**Table of band gaps for crystals of space group P4/nmm**

This table lists the band gaps of 6 crystals of space group P4/nmm, calculated with B3LYP in VASP. The crystal structures were relaxed with PBE before these calculations. Unlike the other columns, the mean atomic mass is simply worked out from each formula.

```
crystal   band gap (eV)  mean atomic mass (u)
LaZnSbO           0.966                 85.51
CuBiSeO           1.542                 91.87
LaBeSbO           1.650                 71.42
RbKSeBr6          2.990                 75.88
NbPO5             5.096                 29.12
TaPO5             5.698                 41.70
```

Among these, TaPO5 has the largest band gap (5.698 eV) and LaZnSbO has the smallest band gap (0.966 eV). Crystals with a larger band gap tend to have a lower mean atomic mass. Compare CuBiSeO with LaZnSbO. Although the band gap of CuBiSeO is larger (1.542 eV against 0.966 eV), its mean atomic mass is higher, at 91.87 u against 85.51 u.

These calculations don't settle whether all of the crystals can be made, and some have so far appeared only on paper.